Table of volumes per atom for crystals of space group P2_1/m

Calculations with PBE+D3(BJ) in VASP 6.6.1 supplied the volumes per atom shown below for 7 crystals of space group P2_1/m. Unlike the other columns, the mean atomic mass comes from the formula rather than from the calculations.

| crystal | mean atomic mass (u) | volume per atom (Å³) |
|---|---|---|
| SnSe | 98.84 | 29 |
| MoTe2 | 117.05 | 24 |
| ZrSe3 | 82.03 | 23 |
| HfS3 | 68.67 | 20 |
| Ga | 69.72 | 18 |
| HfO2 | 70.16 | 11 |
| BN | 12.41 | 9 |

Of the crystals listed, SnSe has the largest volume per atom, at 29 Å³, and BN the smallest, at 9 Å³. A higher mean atomic mass generally goes with a larger volume per atom in this table, with some exceptions. One exception is HfO2: its mean atomic mass of 70.16 u is higher than the 68.67 u of HfS3, but its volume per atom, 11 Å³, is smaller than that of HfS3, 20 Å³.